We calculated the volume per atom, density of states near the Fermi level and band gap of 6 crystals of space group I4/m with WC, using SIESTA, and collect the results in the table below.

```
crystal    volume per atom (Å³)  DOS within 0.2 eV of the Fermi level (states/eV per atom)  band gap (eV)
Sr2HfNbO6                  13.2                                                       0.24            0.0
Ba2NbSnO6                  14.8                                                       0.19            0.0
Sr2HfRuO6                  12.7                                                       0.27            0.0
Ca2NbSnO6                  13.0                                                       0.19            0.0
Ca2LiRuO6                  10.9                                                       0.45            0.0
NbSnPb2O6                  14.0                                                       0.19            0.0
```

The volume per atom ranges from 10.9 Å³ for Ca2LiRuO6 to 14.8 Å³ for Ba2NbSnO6. The volume per atom and the density of states near the Fermi level are inversely correlated: where the volume per atom is larger, the density of states near the Fermi level is usually lower. This trend is not without exceptions. Sr2HfNbO6 has a larger volume per atom than Ca2NbSnO6 (13.2 Å³ against 13.0 Å³), yet its density of states near the Fermi level is higher (0.24 states/eV per atom against 0.19 states/eV per atom). Averaged over the 3 crystals that contain tin, the volume per atom is 13.9 Å³, against 12.3 Å³ for the others.

Band gaps from WC are generally smaller than measured gaps, and the values here should be read accordingly.